# Calculated effective electron mass, mean nearest-neighbour distance and band gap of crystals that contain yttrium

The table lists the effective electron mass, mean nearest-neighbour distance and band gap of 7 crystals that contain yttrium. All values were calculated with PBEsol in VASP.

| crystal | structure | electron mass (mₑ) | mean nearest-neighbour distance (Å) | band gap (eV) |
|---|---|---|---|---|
| YScNb2O8 | I-4 | 3.7 | 1.9399 | 3.48 |
| Y4HfTi3O14 | R-3m | 1.1 | 2.0231 | 2.96 |
| LiYS2 | I-42d | 0.8 | 2.4994 | 2.83 |
| Y2Al3BN6 | Cm | 0.5 | 1.8393 | 2.03 |
| YScGa2N4 | Pm | 0.3 | 1.9973 | 1.70 |
| Y3AlGa2N6 | Cm | 0.2 | 2.0086 | 1.58 |
| YSc2In2N5 | Cmcm | 0.3 | 2.2658 | 0.48 |

On the whole, the band gap and the effective electron mass rise together, though not in every case. Compare Y3AlGa2N6 and YSc2In2N5. The band gap is 1.58 eV for Y3AlGa2N6 and 0.48 eV for YSc2In2N5, so Y3AlGa2N6 has the larger band gap. Still, its effective electron mass of 0.2 mₑ is smaller than the 0.3 mₑ of YSc2In2N5.

Averaged over the 4 crystals that contain nitrogen, the effective electron mass is 0.3 mₑ. For the others it is 1.9 mₑ. The range of effective electron mass runs from 0.2 mₑ for Y3AlGa2N6 up to 3.7 mₑ for YScNb2O8.